Films with (0001) faces: surface energy and mean nearest-neighbour distance

Listed: 11 films with (0001) faces, with their surface energy and mean nearest-neighbour distance from SevenNet-l3i5 calculations in SevenNet.

\begin{tabular}{lrrrr}
\hline
crystal & crystal structure & film & surface energy (J/m²) & mean nearest-neighbour distance (Å) \\
\hline
MgTiO3(0001) & R-3 & 4.6 Å & 1.0 & 1.92 \\
Co(0001) & hcp & 5.9 Å & 2.1 & 2.48 \\
VSi2(0001) & P6\_422 & 6.4 Å & 2.0 & 2.54 \\
Al3Cu2(0001) & P-3m1 & 5.0 Å & 1.3 & 2.53 \\
Fe3Re(0001) & P6\_3/mmc & 4.0 Å & 2.4 & 2.36 \\
TiZnO3(0001) & R-3 & 14.1 Å & 0.5 & 1.91 \\
Co2Ru(0001) & CdI2 type & 18.3 Å & 3.8 & 2.54 \\
Ga2InAu2(0001) & P6\_3/mmc & 6.4 Å & 0.6 & 2.65 \\
Te(0001) & P3\_121 & 10.0 Å & 0.2 & 2.85 \\
ScCd3(0001) & P6\_3/mmc & 4.8 Å & 0.6 & 3.00 \\
Fe(0001) & hcp & 15.4 Å & 2.0 & 2.43 \\
\hline
\end{tabular}

In this table, surface energy and mean nearest-neighbour distance show no clear relation. Of all entries, ScCd3(0001) has the largest mean nearest-neighbour distance and TiZnO3(0001) the smallest: 3.00 Å and 1.91 Å.